Computed density and effective electron mass for crystals that contain nitrogen

Calculations with SCAN, performed in VASP, provide the density and effective electron mass of the 10 crystals that contain nitrogen shown below. The chemical formula fixes the mean atomic mass, so this quantity requires no calculation.

```
crystal            mean atomic mass (u)  density (g/cm³)  electron mass (mₑ)
ZrSi4GeN8 (F-43m)                    28             4.90               0.289
InAlN2 (P-6m2)                       42             5.61               0.159
BaHfN2O8 (P-3m1)                     39             4.93               0.732
YGa2InN4 (I-4)                       50             5.98               0.209
InAlN2 (P3m1)                        42             5.48               0.171
AlBAsN (R3m)                         32             4.27               0.351
YIn5N6 (P31m)                        62             6.48               0.112
Y2Sc5GaN8 (C222)                     37             5.03               0.280
Sn3N4 (P6_3/m)                       59             5.88               0.098
CaCN2 (R-3m)                         20             2.32               0.590
```

As a rule, though with some exceptions, the density is lower for crystals whose effective electron mass is larger. Against this tendency, the density of BaHfN2O8 is higher than that of AlBAsN, 4.93 g/cm³ as opposed to 4.27 g/cm³, even though BaHfN2O8 has the larger effective electron mass of the two (0.732 mₑ as opposed to 0.351 mₑ). YGa2InN4 likewise departs from the trend. Its effective electron mass (0.209 mₑ) is larger than that of InAlN2 (P-6m2) (0.159 mₑ), while its density, at 5.98 g/cm³, is higher than the 5.61 g/cm³ of InAlN2 (P-6m2). Values of the effective electron mass extend from 0.732 mₑ in the case of BaHfN2O8 to 0.098 mₑ in the case of Sn3N4.